### Table of change in volume per atom and distance to the site's neighbours for point defects in crystals that contain carbon

Below are the change in volume per atom and distance to the site's neighbours of 16 point defects in crystals that contain carbon, all computed with PET-OMat-S using UPET.

| crystal | crystal structure | defect | change in volume (%) | mean distance to neighbours (Å) |
|---|---|---|---|---|
| K2PtC2 | P-3m1 | Co-doped, cell of 30 atoms | -0.408 | 1.904 |
| SiC | P3m1 | N-doped, cell of 40 atoms | -0.667 | 1.922 |
| GeSiC2 | P-4m2 | Ga-doped, cell of 32 atoms | 0.495 | 2.028 |
| Ti3WCN | Imm2 | 12.5% Mo | 0.024 | 2.086 |
| ZrTiInC | P-6m2 | 12.5% V | -0.718 | 2.093 |
| TiSi2C3 | P3m1 | Hf-doped, cell of 48 atoms | 0.980 | 2.105 |
| VC | rock salt | Sc-doped, cell of 32 atoms | 1.875 | 2.158 |
| LuNi2B2C | I4/mmm | 25% Cu | 1.328 | 2.163 |
| V3WC4 | Pm-3m | 12.5% B | 0.831 | 2.164 |
| Nb2C | CdI2 type | 11.1% N | -0.226 | 2.201 |
| Si5Ge2C3 | I-4m2 | 20% In | 7.264 | 2.224 |
| HfNbAlC | P-3m1 | Zr-doped, cell of 32 atoms | 0.252 | 2.276 |
| ZrHfCN | R3m | 25% W | -2.517 | 2.277 |
| TaNbCN | P3m1 | 25% H | 0.414 | 2.303 |
| Hf2SnC | P6_3/mmc | S-doped, cell of 32 atoms | 1.897 | 2.451 |
| Ti3Ta3Al2C4 | P3m1 | Ge-doped, cell of 48 atoms | -0.276 | 2.980 |

Of all entries, Si5Ge2C3 with 20% In has the largest change in volume per atom (7.264 %) and ZrHfCN with 25% W the smallest change in volume per atom (-2.517 %). There is no clear link between distance to the site's neighbours and change in volume per atom here.